### Volumes per atom for a set of crystals that contain indium

This table gives calculated volumes per atom for 14 crystals that contain indium. The method is SevenNet-l3i5, and the calculations were done in SevenNet. The mean atomic mass is given for reference. It is derived from the formula, not computed.

```
crystal,structure,mean atomic mass (u),volume per atom (Å³)
Sc4Al2GaInN8,Cmmm,33.1,10.84
NaInSnO4,Pmc2_1,45.8,13.14
GaInO3,R3,46.5,12.05
GaInO3,P6_3/mmc,46.5,11.99
YSc2In2N5,I4/mmm,47.8,12.89
In2S3,R-3c,65.2,22.92
Hf2InAuO6,P4/mmm,76.5,13.58
GaIn2As2N,I-4m2,77.2,22.24
Zr2ZnInNi,Cmmm,84.3,18.46
InAlSb2,P3m1,96.3,33.12
In2Ge2Te4S,Cm,101.9,30.30
InSb,rock salt,118.3,28.98
In3Ni2Au2Sn3,P3m1,121.2,21.70
In2Pt,antifluorite,141.6,22.71
```

There is a broad trend in the table. A higher mean atomic mass tends to go with a larger volume per atom, though not in every case. Compare In2Pt with InAlSb2. With 141.6 u against 96.3 u, In2Pt has the higher mean atomic mass. Its volume per atom, however, is smaller, at 22.71 Å³ against 33.12 Å³.

At one end of the volume per atom column stands InAlSb2 with 33.12 Å³. At the other end stands Sc4Al2GaInN8 with 10.84 Å³. Of the crystals listed, 4 contain oxygen. Their mean volume per atom is 12.69 Å³, while the remaining crystals average 22.42 Å³.